# Density and lattice parameter a for a set of crystals of space group Im-3m that contain nickel

We calculate the density and lattice parameter a of 11 crystals of space group Im-3m that contain nickel. We use PBEsol and run the calculations in Quantum ESPRESSO 7.5. The table below shows the results. The mean atomic mass is not a calculated result. It follows from the formula alone.

```
crystal    density (g/cm³)   a (Å)  mean atomic mass (u)
MnAl3Ni4               6.6  5.7178                  46.3
Al3Ni4Pt               8.8  5.7769                  63.8
Ni3Ru5                11.4  5.8418                  85.2
Mn3AlNi4               7.5  5.7330                  53.3
Al4Ni3Pt               8.0  5.8468                  59.9
In4Ni3Ag               9.7  6.3427                  92.9
Sc3Al4Ni               3.6  6.5060                  37.7
Al4Ni3Rh               6.6  5.7995                  48.4
Y3Al4Ni                4.4  6.8989                  54.2
Zr4Ni7Ge6              8.3  7.8464                  71.3
Mn3FeNi12              8.9  7.0072                  57.8
```

At the top of the density scale stands Ni3Ru5, with 11.4 g/cm³. At the bottom stands Sc3Al4Ni, with 3.6 g/cm³. Crystals with a higher density mostly have a higher mean atomic mass as well. An exception is Mn3FeNi12 against Zr4Ni7Ge6: Mn3FeNi12 has the higher density of the two (8.9 g/cm³ against 8.3 g/cm³), yet its mean atomic mass of 57.8 u is lower than that of Zr4Ni7Ge6 (71.3 u). Why is Zr4Ni7Ge6 less dense than Mn3FeNi12 when its atoms are heavier? The volume per atom of Zr4Ni7Ge6 is 14.2 Å³, while that of Mn3FeNi12 is 10.8 Å³. Since density is mass divided by volume per atom, this larger volume outweighs the larger mass. The mean density is 6.5 g/cm³ for the 7 crystals that contain aluminium and 9.6 g/cm³ for all others.